Films with (010) faces, computed surface energy and mean nearest-neighbour distance

For 8 films with (010) faces, surface energy and mean nearest-neighbour distance were computed. The method was PET-OMAD-S+D3(BJ), and the program was UPET. The table shows the results.

```
crystal            crystal structure    film  surface energy (J/m²)  mean nearest-neighbour distance (Å)
TaVO5(010)                    P2_1/m   9.3 Å                   0.96                                1.786
ZnGeN2(010)                   P2_1/c  12.7 Å                   1.74                                1.860
Ga3InN4(010)                      Cm   4.9 Å                   2.04                                1.904
Al5InP6(010)                      Cm   5.9 Å                   1.31                                2.345
ZnCdHgS3(010)                   Imm2   7.9 Å                   0.60                                2.370
AlGa2As3(010)                   Imm2  12.1 Å                   0.92                                2.421
Al2Ga4Sb3As3(010)                 Cm  18.8 Å                   0.82                                2.483
Cs2HfS3(010)                  P2_1/m   7.7 Å                   0.45                                2.675
```

The surface energy is highest for Ga3InN4(010) (2.04 J/m²) and lowest for Cs2HfS3(010) (0.45 J/m²). Sorted by mean nearest-neighbour distance, the crystals show a mostly falling surface energy. A crystal with a larger mean nearest-neighbour distance usually has a lower surface energy. Compare Ga3InN4(010) and TaVO5(010). For Ga3InN4(010), the mean nearest-neighbour distance is 1.904 Å, for TaVO5(010) it is 1.786 Å. So the mean nearest-neighbour distance of Ga3InN4(010) is larger. But the surface energy of Ga3InN4(010), 2.04 J/m², is higher than that of TaVO5(010), 0.96 J/m². Al5InP6(010) and ZnCdHgS3(010) almost match in mean nearest-neighbour distance (2.345 Å, 2.370 Å). In surface energy they differ clearly (1.31 J/m², 0.60 J/m²).